Values of volume per atom and density of states near the Fermi level for crystals that contain cadmium

The 13 crystals that contain cadmium below are listed with their volume per atom and density of states near the Fermi level, computed by LDA in CP2K. Mean atomic mass: computed from the formula, independent of the calculations.

```
crystal,mean atomic mass (u),volume per atom (Å³),DOS within 0.2 eV of the Fermi level (states/eV per atom)
CaCd2BiAs (P3m1),110,25.71,0.04
CdSnTeSe (Pm),109,26.32,0.18
Cd2TeSe (C2/m),108,24.32,0.26
Zn5CdSb4 (P-42m),93,24.67,0.23
Cd4TeSeS2 (P4mm),90,22.18,0.16
ScCd2 (cubic Laves),90,20.64,1.12
MgCdAg2 (Heusler),88,17.48,0.25
CaCd (CsCl type),76,25.77,0.63
CdSnP2 (R3m),73,24.66,0.14
CdSn3O4 (Amm2),67,16.39,0.09
In2CdSnO6 (P-6m2),56,13.43,0.10
ZnCdO2 (P4/mmm),52,11.68,0.08
CdSeO3 (R-3c),48,13.92,0.61
```

Of the crystals listed, ScCd2 has the highest density of states near the Fermi level (1.12 states/eV per atom) and CaCd2BiAs the lowest (0.04 states/eV per atom). No clear relation between density of states near the Fermi level and volume per atom appears in this table. As a rule, LDA slightly underestimates volumes and so slightly overestimates densities.